**Crystals of space group Fm-3m: calculated formation energy and lattice parameter a**

Listed here are 9 crystals of space group Fm-3m together with their formation energy and lattice parameter a, as calculated in Quantum ESPRESSO at the vdW-DF3-opt1 level.

| crystal | formation energy (eV/atom) | a (Å) |
|---|---|---|
| Cu7Ge | 0.0018 | 7.22 |
| Al7Ag | -0.0042 | 8.06 |
| Al7Cu | -0.0185 | 7.91 |
| Cu7Si | -0.0402 | 7.15 |
| AlAg7 | -0.0429 | 8.12 |
| GaCu7 | -0.0495 | 7.20 |
| AlCu7 | -0.0931 | 7.20 |
| Al7Pt | -0.2421 | 7.91 |
| AlPd7 | -0.3181 | 7.77 |

No clear trend links the formation energy to the lattice parameter a among these crystals. The highest formation energy here belongs to Cu7Ge (0.0018 eV/atom), and the lowest to AlPd7 (-0.3181 eV/atom).